# Computed mean nearest-neighbour distance and band gap for a set of crystals with the rock-salt structure

The mean nearest-neighbour distance and band gap given below for 6 crystals with the rock-salt structure were obtained from r2SCAN+D3(BJ) calculations performed with the unnamed code. We note that the mean atomic mass follows from the composition and was not computed.

| crystal | mean atomic mass (u) | mean nearest-neighbour distance (Å) | band gap (eV) |
|---|---|---|---|
| LaSe | 108.94 | 3.04 | 0.00 |
| InS | 73.44 | 2.80 | 0.00 |
| BiI | 167.94 | 3.33 | 0.00 |
| BaTe | 132.47 | 3.51 | 1.97 |
| SrO | 51.81 | 2.57 | 3.79 |
| CaO | 28.04 | 2.39 | 4.20 |

As a rule, though not in every case, the mean atomic mass is lower for crystals whose band gap is larger. The trend does not hold for BaTe and InS. The band gap is larger for BaTe (1.97 eV) than for InS (0.00 eV), but the mean atomic mass of BaTe, 132.47 u, is higher than the 73.44 u of InS.